Computed formation energy, longitudinal speed of sound and shear modulus for crystals that contain carbon

Each row is one of 17 crystals that contain carbon, and the columns give its formation energy, longitudinal speed of sound and shear modulus as calculated with MACE-MPA-0 using MACE.

| crystal | formation energy (eV/atom) | longitudinal speed of sound (km/s) | shear modulus (GPa) |
|---|---|---|---|
| HfTaC2 (P4/nmm) | -0.86 | 6.867 | 229 |
| TaNb3C4 (R-3m) | -0.57 | 8.013 | 187 |
| TaNb4C5 (C2/m) | -0.57 | 8.127 | 186 |
| Zr2CN (P4/mmm) | -1.38 | 8.488 | 180 |
| ZrTaCN (P3m1) | -1.08 | 6.778 | 152 |
| Zr4HfCN4 (R3m) | -1.62 | 7.441 | 148 |
| Zr2HfMoC2N2 (Pm) | -0.72 | 6.686 | 109 |
| Ta8BC3 (P422) | -0.21 | 5.114 | 107 |
| ZrHfSiC (Pmc2_1) | -0.39 | 5.460 | 82 |
| HfWSiC (R3m) | -0.35 | 4.320 | 62 |
| SnC (zinc blende) | 0.73 | 5.420 | 48 |
| TaVSiC (R3m) | -0.43 | 5.247 | 47 |
| HfSi3Ge2C2 (Cm) | 0.04 | 5.205 | 43 |
| Si5Ge4C (Imm2) | 0.18 | 5.537 | 35 |
| Si3CO8 (P1) | -2.42 | 6.334 | 29 |
| Si4Ge3Sn2C (Cm) | 0.26 | 4.838 | 29 |
| Si3C2O10 (C2) | -2.13 | 5.816 | 26 |

The formation energy ranges from -2.42 eV/atom for Si3CO8 up to 0.73 eV/atom for SnC. In most cases a crystal with a higher formation energy than another has a lower longitudinal speed of sound. Not every pair follows this. For TaNb4C5 and Si3C2O10 the formation energy is -0.57 eV/atom and -2.13 eV/atom, and the longitudinal speed of sound is 8.127 km/s and 5.816 km/s, so TaNb4C5 has the higher formation energy but the higher longitudinal speed of sound. Take the 3 crystals that contain germanium. Their mean formation energy is 0.16 eV/atom, against -0.86 eV/atom for the others.